The table lists electronic permittivity and density for 6 crystals of space group I-4m2. All values were calculated with PBEsol in Quantum ESPRESSO 7.5.

| crystal | electronic relative permittivity | density (g/cm³) |
|---|---|---|
| Al3As2P | 9.2 | 3.29 |
| GeSnO4 | 4.2 | 5.81 |
| ZrBN2Cl | 6.6 | 4.07 |
| B3PN2 | 8.0 | 3.33 |
| YV2BiO8 | 5.0 | 5.34 |
| Sc2AlInN4 | 8.6 | 5.47 |

GeSnO4 has the highest density in the table, 5.81 g/cm³. Al3As2P has the lowest, 3.29 g/cm³. Crystals with a higher electronic permittivity mostly have a lower density. Sc2AlInN4 and ZrBN2Cl go against this. Sc2AlInN4 has the higher electronic permittivity (8.6 against 6.6), yet its density is higher: 5.47 g/cm³ against 4.07 g/cm³.